## Results for point defects in crystals that contain niobium (substitution energy, distance to the site's neighbours and density of states near the Fermi level)

Here are 9 point defects in crystals that contain niobium. For each I give the substitution energy, distance to the site's neighbours and density of states near the Fermi level as I calculated them at the PBEsol level with VASP 6.6.1.

| crystal | crystal structure | defect | substitution energy (eV) | mean distance to neighbours (Å) | DOS within 0.4 eV of the Fermi level (states/eV per atom) |
|---|---|---|---|---|---|
| TaNbCo6 | Fm-3m | Zr-doped, cell of 32 atoms | 0.4 | 2.576 | 1.1 |
| Ti2TaNbRu4 | R-3m | Zr-doped, cell of 32 atoms | -0.9 | 2.719 | 1.0 |
| TiNbAl3Co3 | R-3m | Mn-doped, cell of 32 atoms | 0.3 | 2.678 | 0.8 |
| NbAl2Ru | I-4m2 | Cu-doped, cell of 32 atoms | 1.1 | 2.760 | 0.6 |
| NbCrN | P4/nmm | Sb-doped, cell of 24 atoms | 5.4 | 2.353 | 0.5 |
| Ti2NbN3 | I4/mmm | Ta-doped, cell of 30 atoms | 0.0 | 2.117 | 0.4 |
| Hf3NbN4 | Pm-3m | O-doped, cell of 32 atoms | -1.0 | 2.298 | 0.4 |
| TaNb2N3 | Cmcm | H-doped, cell of 24 atoms | 3.2 | 2.189 | 0.3 |
| TaNb2C3 | P-3m1 | W-doped, cell of 24 atoms | 1.6 | 2.200 | 0.3 |

I see a general trend: a larger distance to the site's neighbours usually comes with a higher density of states near the Fermi level. An exception I noticed is Cu-doped NbAl2Ru: its distance to the site's neighbours of 2.760 Å is above the 2.576 Å of Zr-doped TaNbCo6, but its density of states near the Fermi level, 0.6 states/eV per atom, is lower than the 1.1 states/eV per atom I get for Zr-doped TaNbCo6.

The same happens with W-doped TaNb2C3 and Ta-doped Ti2NbN3. The distance to the site's neighbours is 2.200 Å for W-doped TaNb2C3 and 2.117 Å for Ta-doped Ti2NbN3, so the distance to the site's neighbours of W-doped TaNb2C3 is larger, and still the density of states near the Fermi level of W-doped TaNb2C3 (0.3 states/eV per atom) is lower than that of Ta-doped Ti2NbN3 (0.4 states/eV per atom). If I take only the 4 crystals that contain nitrogen, the density of states near the Fermi level averages 0.4 states/eV per atom. The others average 0.8 states/eV per atom.